**Maximum shift of a host atom, defect formation energy and outward shift of the neighbours, point defects in crystals that contain zinc**

The maximum shift of a host atom, defect formation energy and outward shift of the neighbours of 8 point defects in crystals that contain zinc were calculated with SevenNet-0, using SevenNet, and are given in the table.

\begin{tabular}{lrrrrr}
\hline
crystal & crystal structure & defect & max. shift of a host atom (Å) & defect formation energy (eV) & mean outward shift of neighbours (Å) \\
\hline
MgZn3F8 & Immm & F vacancy (site 2 of 3), cell of 35 atoms & 0.21 & 4.20 & 0.160 \\
Zn3CdO4 & P3m1 & Cd vacancy, cell of 31 atoms & 0.25 & 4.15 & 0.057 \\
Mg7Zn & P-6m2 & Zn-on-Mg antisite (site 1 of 3), cell of 48 atoms & 0.17 & -0.05 & -0.062 \\
Mg2ZnO3 & P2/m & O vacancy (site 4 of 4), cell of 47 atoms & 0.51 & 6.13 & -0.086 \\
ScZn3GaO6 & R3m & Ga-on-Zn antisite (site 3 of 3), cell of 33 atoms & 0.11 & -0.08 & -0.105 \\
ZnTe & wurtzite & Zn vacancy, +1\% biaxial strain in the (0001) plane, cell of 35 atoms & 0.19 & 1.61 & -0.175 \\
MgZn5O6 & R3 & O vacancy (site 3 of 4), cell of 23 atoms & 0.24 & 4.56 & -0.211 \\
ZnSe & wurtzite & Se vacancy, cell of 35 atoms & 0.70 & 3.67 & -0.272 \\
\hline
\end{tabular}

Maximum shift of a host atom tends to be larger where defect formation energy is higher. Compare the O vacancy in MgZn5O6 and the Se vacancy in ZnSe. The O vacancy in MgZn5O6 has a higher defect formation energy (4.56 eV vs 3.67 eV), but its maximum shift of a host atom is smaller: 0.24 Å vs 0.70 Å. The defect formation energy of the O vacancy in Mg2ZnO3, 6.13 eV, is the highest in the table. That of the Ga-on-Zn antisite in ScZn3GaO6, -0.08 eV, is the lowest. The defect energies are for neutral defects, with atoms exchanged with the pure elements.